For 10 crystals of space group P4/mmm that contain indium, the table shows longitudinal speed of sound and density. These are results of PBEsol calculations run in VASP.

| crystal | longitudinal speed of sound (km/s) | density (g/cm³) |
|---|---|---|
| InAuPd2 | 4.3 | 13.411 |
| Ta3In | 4.3 | 14.857 |
| LuGaIn2 | 3.5 | 9.194 |
| Al2GaInN4 | 8.2 | 6.203 |
| TiInN2 | 7.1 | 7.125 |
| Sr2InSbO6 | 6.1 | 6.150 |
| In2Pd | 3.5 | 8.945 |
| InCuPb2 | 2.6 | 10.248 |
| ZrZn2In | 4.9 | 7.901 |
| ScInN2 | 7.4 | 6.529 |

At the top of the range in density stands Ta3In, with 14.857 g/cm³. At the bottom stands Sr2InSbO6, with 6.150 g/cm³. As a rule, though with exceptions, a crystal with a higher density here has a lower longitudinal speed of sound. InAuPd2 and LuGaIn2 are an exception. The density of InAuPd2, 13.411 g/cm³, exceeds that of LuGaIn2, 9.194 g/cm³, yet the longitudinal speed of sound of InAuPd2 is higher: 4.3 km/s against 3.5 km/s.